## Computed volume per atom and density of crystals of space group I4mm

The following 12 crystals of space group I4mm were calculated with PBE in the unnamed code, and the table reports their volume per atom and density. Unlike the other columns, the mean atomic mass is obtained from the formula rather than from the calculations.

| crystal | volume per atom (Å³) | density (g/cm³) | mean atomic mass (u) |
|---|---|---|---|
| Mg2BeS3 | 20.35 | 2.09 | 26 |
| Al | 16.93 | 2.65 | 27 |
| TiAl3 | 15.94 | 3.35 | 32 |
| MnO | 10.94 | 5.38 | 35 |
| In3Sb2As | 33.47 | 5.48 | 110 |
| SnSe | 28.01 | 5.86 | 99 |
| Sn3PbO4 | 19.50 | 6.68 | 78 |
| NbAs | 18.35 | 7.59 | 84 |
| TaBi2O5 | 16.03 | 8.79 | 85 |
| InBi3O | 28.28 | 8.90 | 152 |
| ZnTl2 | 28.80 | 9.11 | 158 |
| IrRuSi3 | 13.56 | 9.25 | 76 |

Among the crystals listed, In3Sb2As has the largest volume per atom, at 33.47 Å³, while MnO has the smallest, at 10.94 Å³. Crystals with a higher mean atomic mass tend to have a larger volume per atom as well, although the trend is not without exceptions. A case that does not fit is the comparison of TaBi2O5 (mean atomic mass 85 u, volume per atom 16.03 Å³) with Mg2BeS3 (mean atomic mass 26 u, volume per atom 20.35 Å³), where the higher mean atomic mass is accompanied by a smaller volume per atom.